### Table of Young's modulus and Debye temperature for crystals that contain oxygen

Here we collect the Young's modulus and Debye temperature of 10 crystals that contain oxygen. The values come from calculations with SevenNet-0, run in SevenNet 0.13.0.

| crystal | Young's modulus (GPa) | elastic Debye temperature (K) |
|---|---|---|
| LuScSi2O7 (C2) | 170.81 | 533.43 |
| CaCdSn2O6 (R3) | 124.54 | 392.86 |
| BaSr3In4O10 (P1) | 107.80 | 351.02 |
| Na2FeCoO4 (P-3m1) | 98.78 | 444.11 |
| SiO2 (P3_121) | 91.70 | 570.34 |
| PbSO4 (Pmn2_1) | 44.07 | 236.06 |
| LiHgPO4 (Pnma) | 37.50 | 221.97 |
| K2O (antifluorite) | 36.96 | 294.32 |
| SnSiO4 (I-4) | 35.94 | 274.63 |
| LiI3O8 (P-4) | 22.81 | 184.85 |

In this table, the Young's modulus of LuScSi2O7 is the highest, at 170.81 GPa. That of LiI3O8 is the lowest, at 22.81 GPa. In most cases, a higher Young's modulus comes with a higher Debye temperature. An exception is CaCdSn2O6. Its Young's modulus of 124.54 GPa is higher than the 91.70 GPa of SiO2. Its Debye temperature of 392.86 K is lower than the 570.34 K of SiO2. PbSO4 likewise goes against the tendency when set beside K2O. Its Young's modulus of 44.07 GPa exceeds the 36.96 GPa of K2O. However, the Debye temperature of PbSO4 is lower: 236.06 K, against 294.32 K for K2O.

Whether every crystal here can be made is not shown by these calculations. Some have only been described on paper.